**Table of crystals of space group F-43m that contain tin with their density and formation energy**

I calculated the density and formation energy for 8 crystals of space group F-43m that contain tin with PBE, using VASP, and put the results in the table below. The mean atomic mass doesn't come out of the calculations at all. It is fixed by the formula. Keep in mind that PBE tends to overestimate volumes a little, which makes the densities slightly too low. One caveat: these calculations say nothing about whether every crystal here can be made, and some are purely hypothetical.

| crystal | density (g/cm³) | mean atomic mass (u) | formation energy (eV/atom) |
|---|---|---|---|
| Ge5SnN8 | 6.495 | 42.42 | 0.118 |
| ZnSnN2 | 6.247 | 53.03 | 0.155 |
| LaAlSnPbO6 | 7.815 | 58.78 | −2.276 |
| MgCu4Sn | 7.410 | 66.20 | −0.128 |
| Cu2AgSn | 8.907 | 88.42 | 0.127 |
| AuPdPtSn | 14.649 | 154.30 | −0.216 |
| InAuPtSn | 12.804 | 156.40 | −0.137 |
| InAu2Sn | 11.705 | 156.87 | 0.064 |

As a rule, a higher mean atomic mass goes along with a higher density in this table, though it doesn't hold for every pair. It doesn't hold for InAu2Sn and AuPdPtSn. With 156.87 u against 154.30 u, InAu2Sn has the higher mean atomic mass of the two, yet its density (11.705 g/cm³) is lower than that of AuPdPtSn (14.649 g/cm³). InAu2Sn has the heavier atoms but is still the less dense of the two, because they take up more room: 22.254 Å³ per atom against 17.490 Å³ for AuPdPtSn. Density is mean atomic mass over volume per atom, so that accounts for it fully. AuPdPtSn has the highest density in the table (14.649 g/cm³), and ZnSnN2 has the lowest density (6.247 g/cm³). The 3 crystals that contain gold have a mean density of 13.053 g/cm³. The rest come to 7.375 g/cm³.